We calculated the gap between filled and empty levels, defect formation energy and maximum shift of a host atom of 11 point defects in crystals that contain carbon with PBEsol in VASP. The table reports the results.

| crystal | crystal structure | defect | gap between filled and empty levels (eV) | defect formation energy (eV) | max. shift of a host atom (Å) |
|---|---|---|---|---|---|
| Si4GeC5 | P3m1 | Ge-on-Si antisite (site 4 of 4), cell of 40 atoms | 1.6 | 1.285 | 0.07 |
| SiC | wurtzite | Si-on-C antisite, cell of 36 atoms | 1.4 | 4.764 | 0.27 |
| SiSnC2 | P3m1 | Sn-on-Si antisite (site 1 of 2), cell of 32 atoms | 1.1 | 1.620 | 0.18 |
| SnC | zinc blende | C-on-Sn antisite, cell of 32 atoms | 0.4 | 5.146 | 0.49 |
| ZnCdC4S4N4 | I-4 | N-on-S antisite, cell of 28 atoms | 0.3 | 1.971 | 0.23 |
| SiC3 | R3m | C vacancy (next to 4 C), −0.75% biaxial strain in the (0001) plane, cell of 27 atoms | 0.0 | 4.765 | 0.34 |
| SiPbC2 | P3m1 | Pb vacancy (site 1 of 2), cell of 31 atoms | 0.0 | -3.353 | 2.67 |
| Si7Sn2C | Cm | Sn vacancy (site 2 of 2), cell of 29 atoms | 0.0 | 1.096 | 1.31 |
| SiSnC | P3m1 | C vacancy (next to 1 Si), cell of 23 atoms | 0.0 | 0.268 | 0.54 |
| Al2CS | R3m | S-on-C antisite, cell of 28 atoms | 0.0 | -0.964 | 0.39 |
| GeSiC2 | R3m | C interstitial, cell of 29 atoms | 0.0 | 5.796 | 0.66 |

The gap between filled and empty levels and the maximum shift of a host atom broadly run in opposite directions. The tendency does not hold for the C-on-Sn antisite in SnC and the C vacancy in SiC3. Although the gap between filled and empty levels is larger for the C-on-Sn antisite in SnC, at 0.4 eV compared with 0.0 eV, its maximum shift of a host atom of 0.49 Å is larger than the 0.34 Å of the C vacancy in SiC3. At 2.67 Å, the maximum shift of a host atom of the Pb vacancy in SiPbC2 is the largest in the table. At the other end stands the Ge-on-Si antisite in Si4GeC5, with 0.07 Å.